# Crystals of space group P3m1 that contain iridium and their volume per atom, density and Debye temperature

We report the volume per atom, density and Debye temperature of 10 crystals of space group P3m1 that contain iridium. The values were obtained from MACE-MPA-0 calculations in MACE. The mean atomic mass follows from the formula alone and does not come from the calculations. Not all crystals considered here are necessarily possible to make. Some exist only on paper, and calculations of this kind do not decide the question.

\begin{tabular}{lrrrr}
\hline
crystal & volume per atom (Å³) & density (g/cm³) & mean atomic mass (u) & elastic Debye temperature (K) \\
\hline
Al3NiRhIr & 13.27 & 9.066 & 72.46 & 392.5 \\
NiCu2Ir & 12.57 & 12.489 & 94.50 & 345.8 \\
CuAgIrMo & 15.18 & 12.566 & 114.90 & 271.7 \\
AlRhIr & 14.11 & 12.637 & 107.37 & 381.5 \\
Co2Ir & 12.40 & 13.845 & 103.36 & 438.1 \\
Co3Ir2Ru & 12.91 & 14.197 & 110.38 & 432.8 \\
Pt3Ir5Si4 & 15.00 & 15.305 & 138.22 & 274.6 \\
CuAgPtIr & 15.05 & 15.413 & 139.68 & 265.6 \\
CuIr & 13.47 & 15.767 & 127.88 & 344.2 \\
NiIr2Ru & 13.55 & 16.667 & 136.05 & 412.6 \\
\hline
\end{tabular}

- Crystals with a larger volume per atom tend to have a lower Debye temperature.
- A departure from this pattern appears for NiIr2Ru and NiCu2Ir. The volume per atom is larger for NiIr2Ru (13.55 Å³) than for NiCu2Ir (12.57 Å³), yet the Debye temperature is higher for NiIr2Ru (412.6 K) than for NiCu2Ir (345.8 K).
- The Debye temperature is highest for Co2Ir and lowest for CuAgPtIr.
- The mean Debye temperature is 306.8 K among the 4 crystals that contain copper and 388.7 K among the others.